Density of states near the Fermi level, substitution energy and change in volume per atom of calcium-doped crystals

The table lists density of states near the Fermi level, substitution energy and change in volume per atom for 9 calcium-doped crystals, calculated with PBEsol in the unnamed code.

| crystal | crystal structure | defect | DOS within 0.4 eV of the Fermi level (states/eV per atom) | substitution energy (eV) | change in volume (%) |
|---|---|---|---|---|---|
| La2Zn17 | R-3m | Ca-doped, cell of 38 atoms | 0.3 | 0.866 | -0.492 |
| Sr6TaO8 | Fm-3m | Ca-doped, cell of 30 atoms | 0.3 | -0.184 | -1.496 |
| LaBC | I4mm | Ca-doped, cell of 24 atoms | 0.4 | 1.375 | -1.185 |
| YB4 | P4/mbm | Ca-doped, cell of 40 atoms | 0.1 | 1.074 | 0.315 |
| YRu2Si2 | I4/mmm | Ca-doped, cell of 25 atoms | 0.5 | 1.128 | 0.415 |
| Ba2Nb5O9 | P4/mmm | Ca-doped, cell of 32 atoms | 0.2 | 0.901 | -0.942 |
| K2AuBr4 | P4/mmm | Ca-doped, cell of 28 atoms | 0.3 | -1.468 | -2.167 |
| IrO2 | P4_2/mnm | Ca-doped, cell of 24 atoms | 0.5 | -3.265 | 3.695 |
| Y4ScAs5 | I4/m | Ca-doped, cell of 40 atoms | 0.2 | 0.672 | 1.202 |

The change in volume per atom ranges from -2.167 % for Ca-doped K2AuBr4 to 3.695 % for Ca-doped IrO2. The density of states near the Fermi level and the change in volume per atom show no clear relation in this table. Only neutral defects are considered. Atoms are exchanged with the pure elements.